**The band gaps of crystals that contain oxygen**

Calculated with PBE in SIESTA, the band gaps of 17 crystals that contain oxygen are set out below. All crystal structures were relaxed beforehand with r2SCAN. The mean atomic mass is not a calculated result but follows from the formula.

| crystal | structure | band gap (eV) | mean atomic mass (u) |
|---|---|---|---|
| ZrTiO4 | P2_12_12 | 2.72 | 34 |
| Mg4ZrHfO8 | C2/m | 4.00 | 35 |
| Sr2TiNbO6 | P4/mmm | 0.00 | 41 |
| HfSiO4 | Cmmm | 1.76 | 45 |
| Hf2Si2SO7 | Cm | 3.36 | 46 |
| Zr4HfO10 | R-3m | 3.33 | 47 |
| LuAlO3 | P6_3/mmc | 3.55 | 50 |
| W2MoO9 | Cmmm | 0.17 | 51 |
| In2CdSnO6 | P-6m2 | 0.00 | 56 |
| TaNbO4 | P2_1/c | 0.00 | 56 |
| SrCaHf2O6 | I-42m | 4.22 | 58 |
| RbScHf2O6 | Amm2 | 3.38 | 58 |
| BaGeCO | P3m1 | 0.00 | 59 |
| MgBi2O6 | P4_2/mnm | 0.00 | 60 |
| SrHfO3 | Pnma | 4.17 | 63 |
| Zr2Pb4Sb2O13 | Imm2 | 1.53 | 70 |
| Ba2TaBiO6 | P4/mmm | 0.00 | 76 |

- Within this set of crystals, the band gap cannot be read off from the mean atomic mass.
- Although their mean atomic masses are almost equal, at 58 u and 59 u, SrCaHf2O6 and BaGeCO differ clearly in band gap: 4.22 eV against 0.00 eV.
- For the 7 crystals that contain hafnium, the band gap averages 3.46 eV. The remaining entries average 0.80 eV.